CP2K was used with optB88-vdW to calculate the mean nearest-neighbour distance and density of the 9 crystals of space group I4mm tabulated below. The column giving mean atomic mass is obtained from each formula and is not an outcome of the calculations.

| crystal | mean nearest-neighbour distance (Å) | mean atomic mass (u) | density (g/cm³) |
|---|---|---|---|
| CaPCl | 2.50 | 35.50 | 2.144 |
| SrPCl | 2.57 | 51.35 | 2.903 |
| ZrTi3Ge2 | 2.71 | 63.35 | 6.038 |
| HfTi3Ge2 | 2.69 | 77.89 | 7.534 |
| Cs2SnBr5Cl | 2.90 | 91.06 | 4.308 |
| LaRhGe3 | 2.62 | 91.94 | 7.297 |
| Sn5Te2SeS2 | 2.85 | 99.18 | 5.335 |
| Hg5Te2SeS2 | 2.82 | 140.12 | 8.963 |
| Pb5Te2SeS2 | 2.96 | 143.43 | 7.339 |

As a rule, though not without exception, a higher mean atomic mass is accompanied by a larger mean nearest-neighbour distance in this set. The trend does not hold for LaRhGe3 and ZrTi3Ge2. Although LaRhGe3 has the higher mean atomic mass of the two (91.94 u versus 63.35 u), its mean nearest-neighbour distance of 2.62 Å is smaller than that of ZrTi3Ge2 (2.71 Å). Of the crystals listed, CaPCl has the smallest mean nearest-neighbour distance (2.50 Å) and Pb5Te2SeS2 the largest (2.96 Å).